**Maximum gap near the Fermi level and maximum atomic spin moment of phosphorus-doped crystals that contain sulfur**

For 6 phosphorus-doped crystals that contain sulfur, the maximum gap near the Fermi level and maximum atomic spin moment were calculated with HSE06@PBE, using GPAW. The values are given in the table below. The structures used here were obtained beforehand by relaxation with r2SCAN.

| crystal | crystal structure | defect | max. gap near the Fermi level (eV) | max. spin moment of an atom (μB) |
|---|---|---|---|---|
| In2SeS | – | P-doped, sheet, cell of 36 atoms | 1.099 | 0.203 |
| MgCdSeS | Pmm2 | P-doped, cell of 32 atoms | 1.190 | 0.220 |
| KAuS | Cmcm | P-doped, cell of 24 atoms | 1.399 | 0.221 |
| Sn2SeS3 | Imm2 | P-doped, cell of 24 atoms | 0.721 | 0.244 |
| SnS2 | Fd-3m | P-doped, cell of 24 atoms | 0.771 | 0.244 |
| LiHS | Pmc2_1 | P-doped, cell of 24 atoms | 2.151 | 0.289 |

In this set of crystals, the maximum gap near the Fermi level shows no clear dependence on the maximum atomic spin moment. The smallest maximum gap near the Fermi level is obtained for P-doped Sn2SeS3, with 0.721 eV, and the largest for P-doped LiHS, with 2.151 eV.